Table of lattice parameter c, elastic constant C11 and shear modulus for crystals of space group P-62m that contain phosphorus

In this experiment 7 crystals of space group P-62m that contain phosphorus were calculated with PBEsol in VASP 6.6.1, and their lattice parameter c, elastic constant C11 and shear modulus are set out below.

| crystal | c (Å) | C11 (GPa) | shear modulus (GPa) |
|---|---|---|---|
| CaCuP | 4.058 | 129.5 | 47.7 |
| CaLiP | 4.108 | 97.1 | 43.4 |
| Ca3Ag3As2P | 4.206 | 128.3 | 43.8 |
| NaCaP | 4.278 | 85.2 | 33.2 |
| NaSrP | 4.447 | 75.7 | 30.6 |
| BaNaP | 4.645 | 61.7 | 24.0 |
| SrP | 5.959 | 84.5 | 28.3 |

On the whole, the elastic constant C11 is higher where the shear modulus is higher. An exception is NaSrP: its shear modulus is higher than that of SrP (30.6 GPa against 28.3 GPa), yet its elastic constant C11 is lower (75.7 GPa against 84.5 GPa).

Averaged over the 4 crystals that contain calcium, the shear modulus is 42.0 GPa, against 27.6 GPa for the others. Similar values of shear modulus need not imply similar values of elastic constant C11: CaLiP and Ca3Ag3As2P have 43.4 GPa and 43.8 GPa, but 97.1 GPa and 128.3 GPa. Of the crystals in the table, CaCuP has the highest shear modulus, at 47.7 GPa, and BaNaP the lowest, at 24.0 GPa.